## Mean nearest-neighbour distance and surface energy of films with (010) faces

This table covers 10 films with (010) faces. It gives their mean nearest-neighbour distance and surface energy, calculated with SevenNet-l3i5. The program was SevenNet.

```
crystal          crystal structure    film  mean nearest-neighbour distance (Å)  surface energy (J/m²)
Na2HfZnO4(010)                C2/m   6.3 Å                               2.0830                  1.168
Al2B2SbAs3(010)                 Cm   3.7 Å                               2.1587                  0.471
La3LuO6(010)                    Cm   3.8 Å                               2.2079                  0.694
NiPdGe2(010)                Pmc2_1  18.0 Å                               2.4165                  1.374
Al2CoCu(010)                Pmn2_1   9.4 Å                               2.4686                  1.521
Al3Ir(010)                    C2/m   5.8 Å                               2.5287                  1.395
ZrTiSi2(010)                Pmn2_1   6.7 Å                               2.5354                  2.197
YNi(010)                      Pnma   4.1 Å                               2.5824                  1.034
AlIn4Sb5(010)                   Cm   6.9 Å                               2.7845                  0.328
HfMo(010)                     Cmmm  14.7 Å                               2.7871                  1.100
```

The surface energy does not predict the mean nearest-neighbour distance here. No clear tendency is visible.